# Computed maximum atomic spin moment and maximum gap near the Fermi level in point defects in crystals that contain germanium

The table below lists the maximum atomic spin moment and maximum gap near the Fermi level of 9 point defects in crystals that contain germanium, which I calculated with r2SCAN+rVV10 in VASP. The structures were not relaxed in these runs, as that had already been done with r2SCAN.

```
crystal,crystal structure,defect,max. spin moment of an atom (μB),max. gap near the Fermi level (eV)
Si3GeSn2N8,Pm,"H interstitial, cell of 29 atoms",0.16,0.636
SiGeN2O,Cm,"Sb-doped, cell of 35 atoms",0.23,1.548
Si3Ge2SnN8,Pm,"Al-doped, cell of 28 atoms",0.24,2.692
GeO2,Pbcn,12.5% Ag,0.36,1.326
Ge3N4,I-43d,"C-doped, cell of 28 atoms",0.41,1.640
MgGeP2,I-42d,"Sn-doped, cell of 32 atoms",0.42,0.548
SiGeO4,Cmmm,"Ge vacancy, cell of 23 atoms",0.58,3.389
GeSn3O8,Pmmm,"N-doped, cell of 24 atoms",0.62,1.554
SiGe5N8,Pm,"Ge vacancy (site 3 of 5), cell of 27 atoms",0.65,1.216
```

Across these crystals, knowing the maximum atomic spin moment told little about the maximum gap near the Fermi level. The Ge vacancy in SiGeO4 had the largest maximum gap near the Fermi level in the table (3.389 eV), and Sn-doped MgGeP2 had the smallest maximum gap near the Fermi level (0.548 eV).